# Films with (001) faces: work function and density of states near the Fermi level

The table below lists the work function and density of states near the Fermi level of 10 films with (001) faces. I calculated all values with PW91 in Quantum ESPRESSO 7.5. The structures themselves come from an earlier relaxation with PBE.

```
crystal,crystal structure,film,work function (eV),DOS within 0.2 eV of the Fermi level (states/eV per atom)
Na(001),Pm-3n,10.8 Å,2.589,0.53
Cu2Pd(001),–,"11 Å, Pd at the surface",5.187,0.52
HfN(001),rock salt,9.1 Å,2.302,0.44
TiMo(001),–,"10 Å, Ti at the surface",3.469,1.35
GaAu(001),–,"13 Å, Ga at the surface",4.319,0.33
LaGa2Bi3(001),–,"10 Å, Ga at the surface",4.697,1.07
LuTiN2(001),–,"10 Å, Ti at the surface",3.440,0.33
AuSn4(001),–,"10 Å, Sn at the surface",4.335,0.46
Cu(001),–,"11 Å, Cu at the surface",4.547,0.34
Au3Sn8Bi4(001),–,"10 Å, Bi at the surface",3.938,0.38
```

Here the density of states near the Fermi level and the work function appear to go their own ways. The largest work function in the table belongs to Cu2Pd(001), at 5.187 eV, and the smallest to HfN(001), at 2.302 eV.